For 13 crystals of space group Pa-3 that contain oxygen, the volume per atom and formation energy were calculated with MACE-MPA-0. The calculations were run in MACE, and the results are collected in the table. The mean atomic mass column is obtained from the formula alone, not from the calculations.

```
crystal  volume per atom (Å³)  formation energy (eV/atom)  mean atomic mass (u)
AlHO2                     6.9                      -2.293                  15.0
MgO2                      9.9                      -1.839                  18.8
GaHO2                     7.7                      -1.610                  25.7
TiO2                      9.8                      -2.977                  26.6
ZrS2O6                   17.3                      -2.033                  27.9
SnS2O6                   15.5                      -1.438                  31.0
GeO2                      9.0                      -1.563                  34.9
HfS2O6                   16.6                      -2.086                  37.6
SnSe2O6                  16.4                      -1.218                  41.4
RuO2                     10.0                      -1.056                  44.4
SnO2                     11.4                      -1.724                  50.2
IrO2                     10.2                      -0.854                  74.7
PbO2                     13.6                      -0.955                  79.7
```

For IrO2, a formation energy of -0.854 eV/atom is calculated, which is the highest in the table. The lowest formation energy is that of TiO2, -2.977 eV/atom. In general, the mean atomic mass is higher where the formation energy is higher. This does not hold for every pair. GaHO2 has a higher formation energy than HfS2O6 (-1.610 eV/atom against -2.086 eV/atom), but a lower mean atomic mass (25.7 u against 37.6 u). A further exception is seen for SnS2O6 and SnO2, where SnS2O6 has the higher formation energy (-1.438 eV/atom vs. -1.724 eV/atom) while its mean atomic mass, 31.0 u, is lower than that of SnO2, 50.2 u. When one element is replaced by the next one down its group, the formation energy does not change in one direction throughout: GeO2 -1.563 eV/atom, SnO2 -1.724 eV/atom, PbO2 -0.955 eV/atom.